# Calculated Fermi velocity and degree of spin polarisation near the Fermi level for crystals of three elements

For 9 crystals of three elements, the table reports the Fermi velocity and degree of spin polarisation near the Fermi level, computed at the r2SCAN level in the unnamed plane-wave code. Unlike the other columns, the mean atomic mass is obtained from the formula alone.

| crystal | mean Fermi velocity (×10⁵ m/s) | mean atomic mass (u) | degree of spin polarisation (%) |
|---|---|---|---|
| Fe2IrSn (F-43m) | 4.32 | 106 | 34.98 |
| MnAl2Ni (P4/mmm) | 4.89 | 42 | 7.88 |
| TmInFe2 (Heusler) | 1.30 | 99 | 79.52 |
| MnRh2Ge (Heusler) | 5.64 | 83 | 70.93 |
| Fe2CoSi (F-43m) | 3.85 | 50 | 7.31 |
| Fe2NiSn (F-43m) | 5.37 | 72 | 17.64 |
| Al2CoCu (P4/mmm) | 7.25 | 44 | 11.07 |
| MnInPd2 (Heusler) | 8.61 | 96 | 17.06 |
| FeNi2Ge (P4/mmm) | 4.03 | 61 | 11.93 |

In this table, the Fermi velocity and the mean atomic mass show no clear relation. Within the table, the Fermi velocity is highest for MnInPd2, at 8.61 ×10⁵ m/s, and lowest for TmInFe2, at 1.30 ×10⁵ m/s. Averaged over the 5 crystals that contain iron, the Fermi velocity is 3.77 ×10⁵ m/s, while the remaining crystals average 6.60 ×10⁵ m/s.